### Table: minimum direct gap, electron affinity and ionisation energy of films that contain scandium

Below: minimum direct gap, electron affinity and ionisation energy for 7 films that contain scandium, as calculated with LDA in SIESTA 5.4.2. The calculations started from structures already relaxed with PBEsol.

```
crystal           crystal structure    film  minimum direct gap (eV)  electron affinity (eV)  ionisation energy (eV)
ScNiSb(110)            half-Heusler  19.2 Å                      0.3                    3.69                   3.863
YScN2(010)                     C2/m   6.6 Å                      1.0                    2.14                   2.971
YSc2InN4(100)                 I-4m2   4.6 Å                      1.0                    2.64                   3.668
ScGa2InN4(11-20)               P3m1   6.7 Å                      1.6                    3.66                   5.228
ScGaN2(11-20)                   R3m   9.9 Å                      1.8                    2.60                   4.316
ScInO3(100)                    C2/m  11.5 Å                      2.1                    4.35                   6.319
ScGaO3(11-20)                   R3c  10.3 Å                      3.1                    4.04                   7.142
```

In most cases, a crystal with a higher ionisation energy also showed a larger minimum direct gap. ScNiSb(110) and YScN2(010) were one exception. Although ScNiSb(110) had the higher ionisation energy (3.863 eV, against 2.971 eV for YScN2(010)), its minimum direct gap of 0.3 eV was smaller than the 1.0 eV of YScN2(010).